The table lists the distance to the site's neighbours and change in volume per atom of 7 point defects in crystals that contain molybdenum, which we calculate with MACE-MPA-0 in MACE 0.3.16.

```
crystal	crystal structure	defect	mean distance to neighbours (Å)	change in volume (%)
WMo3N4	P-3m1	Ta-doped, cell of 32 atoms	2.2287	0.7
VMoN2	P6_3/mmc	W-doped, cell of 32 atoms	2.1083	0.7
ScTaMo4	F-43m	Pb-doped, cell of 24 atoms	3.1776	0.6
WMo2	CdI2 type	11.1% Nb, +1.2% biaxial strain in the (0001) plane	2.7658	0.4
Mo3Si	Pm-3n	16.7% W	2.8630	0.0
Mo	bcc	Ni-doped, cell of 32 atoms	2.7291	-0.7
MoSiC2	P-4m2	25% Cr	1.9666	-1.6
```

Sorting by the distance to the site's neighbours leaves the change in volume per atom without any clear pattern.